### Calculated Debye temperature and longitudinal speed of sound of crystals of space group Pmc2_1

The Debye temperature and longitudinal speed of sound of 18 crystals of space group Pmc2_1 were obtained from PET-OMat-S calculations run in UPET, and the results are tabulated here.

| crystal | elastic Debye temperature (K) | longitudinal speed of sound (km/s) |
|---|---|---|
| CoNiSiGe | 445.35 | 5.962 |
| TiAl2Ni | 360.96 | 5.944 |
| V2SiGe | 497.33 | 6.598 |
| NiIrSi2 | 411.79 | 5.559 |
| NiIrSiGe | 363.25 | 5.045 |
| B2PN | 1297.45 | 12.607 |
| TiPtGe2 | 265.06 | 4.304 |
| PdIrGe2 | 306.01 | 4.495 |
| PdIrSi2 | 383.90 | 5.332 |
| Al2SbAs | 318.24 | 5.093 |
| NiPtSiGe | 325.38 | 4.716 |
| VWGe4 | 423.38 | 5.434 |
| TiIrSi2 | 343.87 | 5.337 |
| HfPdSi2 | 282.26 | 4.554 |
| NiPdSiGe | 365.39 | 5.251 |
| VCo2WSi2 | 529.02 | 6.591 |
| NiIrGe2 | 319.73 | 4.573 |
| PtIrSi2 | 353.36 | 4.995 |

In most cases, a higher Debye temperature went with a higher longitudinal speed of sound. One counterexample was NiIrSiGe, whose Debye temperature of 363.25 K was higher than that of TiIrSi2, at 343.87 K. Its longitudinal speed of sound, 5.045 km/s, was nevertheless lower than the 5.337 km/s found for TiIrSi2. Of the crystals in the table, B2PN had the highest Debye temperature, at 1297.45 K, and TiPtGe2 the lowest, at 265.06 K.